**Results for crystals that contain antimony: estimated Vickers hardness and bulk modulus**

This page gives calculated estimated Vickers hardness and bulk modulus for 6 crystals that contain antimony. The calculations were done in the unnamed code at the PBEsol level.

```
crystal	estimated Vickers hardness (GPa)	bulk modulus (GPa)
AlGa2In3Sb6 (C222)	3.63	46.3
In6SbAs4P (P3m1)	3.71	54.1
Al3InSbAs3 (Cm)	4.95	62.1
Al4Ga2Sb3AsP2 (Pm)	5.39	63.9
Ga4SbAs2P (P3m1)	5.74	65.5
AlB2SbP2 (P3m1)	11.21	107.1
```

In terms of bulk modulus, AlGa2In3Sb6 sits at the low end with 46.3 GPa and AlB2SbP2 at the high end with 107.1 GPa. The order by bulk modulus and the order by estimated Vickers hardness match completely for every crystal in the table. Averaged over the 3 crystals that contain indium, the bulk modulus is 54.2 GPa. For the rest it is 78.8 GPa.